Using the unnamed code and r2SCAN, the maximum atomic spin moment and density of states near the Fermi level were calculated for 7 point defects in crystals that contain nickel, as listed in the table below. Before these calculations, all structures had been relaxed with PBE.

| crystal | crystal structure | defect | max. spin moment of an atom (μB) | DOS within 0.4 eV of the Fermi level (states/eV per atom) |
|---|---|---|---|---|
| FeCoNi | P3m1 | Co-on-Fe antisite, cell of 27 atoms | 2.92 | 0.965 |
| Fe2Ni5 | Immm | 20% Co | 3.02 | 0.712 |
| Fe3CoNi8 | Cmmm | Co-on-Fe antisite (next to 2 Co and 10 Ni), cell of 24 atoms | 3.18 | 0.617 |
| CrNiTe2 | P-3m1 | 16.7% Sb | 3.31 | 0.683 |
| MnFeNi | I4mm | Mn vacancy, cell of 53 atoms | 3.40 | 0.651 |
| CoNi3O4 | Cmmm | Fe-doped, cell of 32 atoms | 3.65 | 0.150 |
| MnNi6O8 | Fm-3m | Mn-on-Ni antisite, cell of 30 atoms | 4.11 | 0.129 |

In general, where the maximum atomic spin moment is larger, the density of states near the Fermi level is lower, with some exceptions. CrNiTe2 with 16.7% Sb and the Co-on-Fe antisite in Fe3CoNi8 go against this: CrNiTe2 with 16.7% Sb has a maximum atomic spin moment of 3.31 μB and the Co-on-Fe antisite in Fe3CoNi8 one of 3.18 μB, but the density of states near the Fermi level is 0.683 states/eV per atom for CrNiTe2 with 16.7% Sb and 0.617 states/eV per atom for the Co-on-Fe antisite in Fe3CoNi8, so that of CrNiTe2 with 16.7% Sb is higher. Of all the crystals listed, the Mn-on-Ni antisite in MnNi6O8 comes out with the largest maximum atomic spin moment (4.11 μB), while the Co-on-Fe antisite in FeCoNi has the smallest (2.92 μB).